## Crystals that contain hafnium compared by minimum direct gaps

The rows hold 9 crystals that contain hafnium. Their minimum direct gaps are calculated values, obtained with PBE0@PBE in GPAW. Before these calculations, each structure was relaxed with LDA. Mean atomic mass comes from the formula alone, not from the calculations. These calculations do not show whether all of these crystals can be made. Some exist only on paper.

| crystal | structure | minimum direct gap (eV) | mean atomic mass (u) |
|---|---|---|---|
| HfO2 | P4_2/nmc | 7.37 | 70.2 |
| BaSrHf2O6 | Amm2 | 6.42 | 67.8 |
| Hf3SnO8 | P3m1 | 6.40 | 65.2 |
| SrHf2PbO6 | Amm2 | 5.89 | 74.8 |
| HfSnO4 | Cmmm | 5.11 | 60.2 |
| HfSi4GeN8 | R3m | 3.59 | 34.0 |
| Hf2NbIrO8 | Cmm2 | 3.10 | 64.2 |
| HfWO5 | Pmn2_1 | 3.05 | 63.2 |
| HfS2 | Pca2_1 | 3.02 | 80.9 |

No crystal in the table exceeds HfO2 in minimum direct gap, at 7.37 eV. None falls below HfS2, at 3.02 eV. In this table the mean atomic mass neither rises nor falls with the minimum direct gap in any clear way.